This table gathers density, mean nearest-neighbour distance, band gap and formation energy for 12 crystals that contain oxygen. All of them came from r2SCAN calculations run in VASP 6.6.1.

| crystal | density (g/cm³) | mean nearest-neighbour distance (Å) | band gap (eV) | formation energy (eV/atom) |
|---|---|---|---|---|
| MgHg3O4 (P-4m2) | 8.90 | 2.1603 | 0.00 | -0.8828 |
| InAgO (P4_222) | 6.48 | 2.1269 | 0.00 | -0.3403 |
| Cd5NiO6 (P31m) | 6.40 | 2.0768 | 0.00 | -1.1054 |
| La3AlO6 (Amm2) | 6.10 | 2.1099 | 3.48 | -3.5714 |
| Cr4CdCoO8 (F-43m) | 5.48 | 2.0003 | 1.72 | -2.1044 |
| MgZn6SnO8 (Cm) | 5.47 | 1.9799 | 0.61 | -1.6905 |
| BaCaTi2O6 (P4/mmm) | 5.05 | 2.1072 | 2.22 | -3.4186 |
| TiNbO4 (I-4m2) | 4.57 | 1.9973 | 0.00 | -3.0676 |
| SrCaTi2O6 (I-42m) | 4.57 | 2.0695 | 2.59 | -3.4766 |
| LiAsO3 (R-3) | 4.56 | 1.8579 | 4.55 | -1.7751 |
| Mg6ZnO7 (I4/mmm) | 4.11 | 2.0953 | 3.60 | -2.8292 |
| MgCdS2O8 (Amm2) | 3.87 | 1.5814 | 4.59 | -1.8289 |

The mean nearest-neighbour distance and the density tended to go up together in this table. The tendency did not hold for Mg6ZnO7 and MgZn6SnO8. Although Mg6ZnO7 had the larger mean nearest-neighbour distance, 2.0953 Å against 1.9799 Å, its density was lower (4.11 g/cm³ against 5.47 g/cm³). The mean nearest-neighbour distance ranged from 1.5814 Å for MgCdS2O8 to 2.1603 Å for MgHg3O4.